Calculated maximum zone-centre phonon frequency without LO shift, minimum optical phonon frequency, Young's modulus and density of crystals of four elements

Each of the 20 crystals of four elements in the table was calculated with PET-OMAD-S using UPET, and the columns give their maximum zone-centre phonon frequency without LO shift, minimum optical phonon frequency, Young's modulus and density.

```
crystal      structure  max. phonon at Γ, no LO shift (cm⁻¹)  min. optical phonon at Γ (cm⁻¹)  Young's modulus (GPa)  density (g/cm³)
Cs2InAgI6       P4/mmm                                   157                            -28.5                   24.0              5.1
Cd4HgTe3Se2       Imm2                                   174                             21.0                   37.8              6.2
Cd2Hg2SeS3        P3m1                                   280                             21.3                   40.3              6.4
In2Sb2Te5Se         Cm                                   166                             37.2                   43.1              6.7
ZnCdHgSe3         Imm2                                   201                             27.0                   49.2              6.5
LiLaGeP2          Pmmm                                   350                             74.4                   51.1              5.0
HgPbTeS         P4/mmm                                   122                            -66.7                   51.3              8.7
GeSn2Se2S         P3m1                                   201                             41.6                   51.6              5.8
Al2Ga2InSb5         Cm                                   310                             40.5                   64.3              5.1
BaCaAu2Si2        Pmm2                                   349                             59.5                   69.1              7.2
ZnAl4Ag2Pd        Amm2                                   343                             27.8                   70.3              6.6
GaIn4As4N        I-4m2                                   391                             38.7                   77.0              5.8
CdAgIrSn          P2_1                                   237                             29.5                   78.6             12.1
NbWSi2C4          P3m1                                   776                             80.1                  107.6              6.7
VWAsC              R3m                                   702                            114.5                  187.9             10.7
ZnAlRe2Mo2          Cm                                   350                             94.6                  221.9             12.5
TaWMoAs3         P-6m2                                   295                             56.3                  252.3             11.7
TaMoSi2Ge2          Cm                                   351                            146.1                  298.4              9.1
ZrMoCN          P4/mmm                                   569                             61.5                  349.6              8.0
Zr2Hf3C2N3          Cm                                   626                            121.3                  387.8             10.9
```

- Crystals with a higher minimum optical phonon frequency tend to have a higher maximum zone-centre phonon frequency without LO shift as well, although the trend is not without exceptions.
- The trend does not hold for GeSn2Se2S and ZnAl4Ag2Pd. With 41.6 cm⁻¹, GeSn2Se2S has the higher minimum optical phonon frequency (against 27.8 cm⁻¹ for ZnAl4Ag2Pd), but its maximum zone-centre phonon frequency without LO shift is lower: 201 cm⁻¹ against 343 cm⁻¹.
- One more exception involves In2Sb2Te5Se and Cd2Hg2SeS3. If we compare the two, the minimum optical phonon frequency of In2Sb2Te5Se is higher, 37.2 cm⁻¹ against 21.3 cm⁻¹. Its maximum zone-centre phonon frequency without LO shift, however, is lower: 166 cm⁻¹ for In2Sb2Te5Se and 280 cm⁻¹ for Cd2Hg2SeS3.
- The highest maximum zone-centre phonon frequency without LO shift in the table belongs to NbWSi2C4 (776 cm⁻¹), the lowest to HgPbTeS (122 cm⁻¹).
- Averaged over the 4 crystals that contain carbon, the maximum zone-centre phonon frequency without LO shift is 668 cm⁻¹. For the remaining crystals the mean is 267 cm⁻¹.

When reading the phonon table, keep in mind that a negative value is the usual way of writing an imaginary frequency. Even a single one is enough to conclude that the structure is not stable in this form.